Using ABINIT 10.8.3 at the PBE level, I obtained the minimum direct gaps for 9 crystals that contain silicon, as tabulated below. The structures used here had been relaxed beforehand with PBEsol, a different method. Unlike the other columns, the mean atomic mass requires no calculation and is derived from the formula alone.

\begin{tabular}{lrrr}
\hline
crystal & structure & minimum direct gap (eV) & mean atomic mass (u) \\
\hline
FeSi & P2\_13 & 0.180 & 42 \\
Si3Pb3N8 & Pm & 0.220 & 58 \\
Si6GeSn & Pm & 0.316 & 45 \\
OsSi & P2\_13 & 0.564 & 109 \\
ZnSiN2 & R3m & 0.737 & 30 \\
MgSiN2 & R3m & 1.569 & 20 \\
SnSiO4 & C2/c & 2.660 & 35 \\
SiS2 & I-42d & 3.126 & 31 \\
Si3GeO8 & Immm & 3.861 & 24 \\
\hline
\end{tabular}

Si3GeO8 shows the largest minimum direct gap in the table, 3.861 eV, while FeSi shows the smallest, 0.180 eV. In general, the mean atomic mass is lower where the minimum direct gap is larger, although the trend is not strict. An exception: OsSi has a larger minimum direct gap than FeSi (0.564 eV against 0.180 eV), yet its mean atomic mass of 109 u is higher than the 42 u of FeSi. Likewise, the minimum direct gap of SnSiO4 (2.660 eV) is larger than that of ZnSiN2 (0.737 eV), while the mean atomic mass of SnSiO4 (35 u) is higher than that of ZnSiN2 (30 u).